Calculated formation energy and band gap of crystals of space group I4mm that contain chlorine

Calculations with GPAW 26.7.0 at the PBEsol level furnish the formation energy and band gap of the 9 crystals of space group I4mm that contain chlorine collected in the following table. The mean atomic mass requires no calculation, being determined by the composition.

| crystal | formation energy (eV/atom) | band gap (eV) | mean atomic mass (u) |
|---|---|---|---|
| Ba4ICl3F4 | −3.206 | 4.60 | 72 |
| LuYCl5F | −2.543 | 3.84 | 58 |
| Rb2KAsCl5F | −1.680 | 3.44 | 48 |
| Cs2InAgBrCl5 | −1.428 | 0.58 | 75 |
| Cs2Tl2BrCl5 | −1.358 | 0.64 | 93 |
| Rb2Tl2BrCl5 | −1.305 | 0.71 | 84 |
| Cs2SnI4BrCl | −1.261 | 0.23 | 112 |
| BaPCl | −0.957 | 0.15 | 68 |
| CaPCl | −0.855 | 0.00 | 36 |

The band gap ranges from 0.00 eV for CaPCl to 4.60 eV for Ba4ICl3F4. The formation energy and the band gap broadly move in opposite directions: where the one is higher, the other is usually smaller. Compare Rb2Tl2BrCl5 with Cs2InAgBrCl5: the formation energy is higher for Rb2Tl2BrCl5 (−1.305 eV/atom, against −1.428 eV/atom), whereas the band gap is larger (0.71 eV, against 0.58 eV). Those crystals that contain fluorine, 3 in number, average 3.96 eV in band gap, whereas the rest average 0.39 eV. The calculations leave open whether every crystal considered here can be produced, and certain of them are known only as hypothetical structures.